Point defects in crystals that contain silver, calculated change in volume per atom and distance to the site's neighbours

Table lists 9 point defects in crystals that contain silver with change in volume per atom and distance to the site's neighbours, calculated with LDA in SIESTA.

```json
[
  {"crystal": "MgAgSb", "crystal structure": "half-Heusler", "defect": "Si-doped, cell of 24 atoms", "change in volume (%)": -2.45, "mean distance to neighbours (Å)": 2.6124},
  {"crystal": "AgI", "crystal structure": "rock salt", "defect": "6.25% S", "change in volume (%)": -1.84, "mean distance to neighbours (Å)": 2.5480},
  {"crystal": "SrAgAs", "crystal structure": "P6_3/mmc", "defect": "12.5% Cd", "change in volume (%)": 0.69, "mean distance to neighbours (Å)": 2.6189},
  {"crystal": "Ag2O", "crystal structure": "Cmme", "defect": "25% N, +1.6% biaxial strain in the (110) plane", "change in volume (%)": -2.05, "mean distance to neighbours (Å)": 1.9816},
  {"crystal": "AlAgSb4O12", "crystal structure": "P2/m", "defect": "25% Sn", "change in volume (%)": -1.91, "mean distance to neighbours (Å)": 2.0726},
  {"crystal": "In5AgS8", "crystal structure": "F-43m", "defect": "10% Zn", "change in volume (%)": -1.93, "mean distance to neighbours (Å)": 2.5097},
  {"crystal": "AlAgTe2", "crystal structure": "R-3m", "defect": "Bi-doped, cell of 28 atoms", "change in volume (%)": 0.46, "mean distance to neighbours (Å)": 2.9122},
  {"crystal": "Ag2AuSn", "crystal structure": "P3m1", "defect": "12.5% Cd", "change in volume (%)": 1.30, "mean distance to neighbours (Å)": 2.9942},
  {"crystal": "CuAg5Sn2", "crystal structure": "P2_1/m", "defect": "25% Bi", "change in volume (%)": 2.40, "mean distance to neighbours (Å)": 2.9768}
]
```

In most rows a larger distance to the site's neighbours goes with a larger change in volume per atom. Si-doped MgAgSb and AlAgSb4O12 with 25% Sn go against the trend. Distance to the site's neighbours: 2.6124 Å and 2.0726 Å. Change in volume per atom: -2.45 % and -1.91 %, so the change in volume per atom of Si-doped MgAgSb is smaller. Si-doped MgAgSb and SrAgAs with 12.5% Cd match closely in distance to the site's neighbours (2.6124 Å vs 2.6189 Å) while differing in change in volume per atom (-2.45 % vs 0.69 %). Range of change in volume per atom: from -2.45 % for Si-doped MgAgSb to 2.40 % for CuAg5Sn2 with 25% Bi.